For 12 films with (001) faces that contain bromine, the table gives the band gap, mean nearest-neighbour distance and ionisation energy as calculated with PBEsol in VASP.

```
crystal         crystal structure                     film  band gap (eV)  mean nearest-neighbour distance (Å)  ionisation energy (eV)
KBrO4(001)                 I4_1/a                   13.0 Å          3.209                                 1.84                     7.6
Li3Cu2Br5(001)                  –  14 Å, Cu at the surface          0.755                                 2.57                     4.9
LiBr(001)                       –  14 Å, Li at the surface          4.919                                 2.65                     6.6
Na2Li3Br5(001)                  –  14 Å, Na at the surface          4.670                                 2.70                     6.1
Li3Ag2Br5(001)                  –  14 Å, Ag at the surface          1.004                                 2.71                     4.9
MgInBr3(001)                 Pnma                   15.1 Å          1.691                                 2.73                     5.5
Na5Br2Cl3(001)               C2/m                   12.8 Å          4.484                                 2.76                     6.6
AgBr(001)               rock salt                   14.2 Å          0.625                                 2.80                     5.2
NaBr(001)               rock salt                   11.9 Å          4.221                                 2.93                     6.4
CsSrBr3(001)                 Pnma                    8.1 Å          4.166                                 3.06                     6.4
RbBr(001)               rock salt                    6.8 Å          4.329                                 3.37                     5.9
CsBr(001)               rock salt                    3.6 Å          4.207                                 3.60                     5.5
```

On the whole, the band gap rises with the ionisation energy, though not in every case. The tendency does not hold for KBrO4(001) and Na2Li3Br5(001): the ionisation energy of KBrO4(001) is higher (7.6 eV against 6.1 eV), but its band gap, 3.209 eV, is smaller than that of Na2Li3Br5(001), 4.670 eV. The band gap of LiBr(001), 4.919 eV, is the largest in the table, and that of AgBr(001), 0.625 eV, is the smallest.